Calculations with PET-OMat-S in UPET give the transverse speed of sound, bulk modulus, Young's modulus and mean nearest-neighbour distance of the 11 crystals of space group Pm-3m listed below.

```json
[
  {"crystal": "Ni4N", "transverse speed of sound (km/s)": 2.82, "bulk modulus (GPa)": 201.39, "Young's modulus (GPa)": 173.32, "mean nearest-neighbour distance (Å)": 2.015},
  {"crystal": "Ni3AgN", "transverse speed of sound (km/s)": 2.67, "bulk modulus (GPa)": 186.18, "Young's modulus (GPa)": 170.36, "mean nearest-neighbour distance (Å)": 2.068},
  {"crystal": "MnAlCo2", "transverse speed of sound (km/s)": 3.63, "bulk modulus (GPa)": 185.66, "Young's modulus (GPa)": 241.79, "mean nearest-neighbour distance (Å)": 2.450},
  {"crystal": "Mn3PdN", "transverse speed of sound (km/s)": 2.28, "bulk modulus (GPa)": 157.77, "Young's modulus (GPa)": 111.90, "mean nearest-neighbour distance (Å)": 2.131},
  {"crystal": "Ti3TlN", "transverse speed of sound (km/s)": 2.14, "bulk modulus (GPa)": 137.06, "Young's modulus (GPa)": 101.57, "mean nearest-neighbour distance (Å)": 2.282},
  {"crystal": "Fe4N", "transverse speed of sound (km/s)": 2.16, "bulk modulus (GPa)": 125.58, "Young's modulus (GPa)": 93.77, "mean nearest-neighbour distance (Å)": 2.048},
  {"crystal": "SbO", "transverse speed of sound (km/s)": 2.32, "bulk modulus (GPa)": 107.99, "Young's modulus (GPa)": 98.30, "mean nearest-neighbour distance (Å)": 2.334},
  {"crystal": "S", "transverse speed of sound (km/s)": 2.77, "bulk modulus (GPa)": 90.25, "Young's modulus (GPa)": 65.17, "mean nearest-neighbour distance (Å)": 2.583},
  {"crystal": "Y3TlC", "transverse speed of sound (km/s)": 3.08, "bulk modulus (GPa)": 75.73, "Young's modulus (GPa)": 149.54, "mean nearest-neighbour distance (Å)": 2.664},
  {"crystal": "HgPb3Te4", "transverse speed of sound (km/s)": 1.44, "bulk modulus (GPa)": 38.21, "Young's modulus (GPa)": 44.17, "mean nearest-neighbour distance (Å)": 3.240},
  {"crystal": "Ca3GeAs", "transverse speed of sound (km/s)": 2.74, "bulk modulus (GPa)": 32.68, "Young's modulus (GPa)": 49.84, "mean nearest-neighbour distance (Å)": 2.982}
]
```

The largest mean nearest-neighbour distance belongs to HgPb3Te4 (3.240 Å), the smallest mean nearest-neighbour distance to Ni4N (2.015 Å). In general, the bulk modulus is lower where the mean nearest-neighbour distance is larger, though not in every case. The tendency does not hold for MnAlCo2 and Fe4N. The mean nearest-neighbour distance of MnAlCo2 is larger (2.450 Å against 2.048 Å), but its bulk modulus is higher (185.66 GPa against 125.58 GPa). Nearly the same mean nearest-neighbour distance does not mean the same bulk modulus, as Ni4N (2.015 Å, 201.39 GPa) and Fe4N (2.048 Å, 125.58 GPa) show.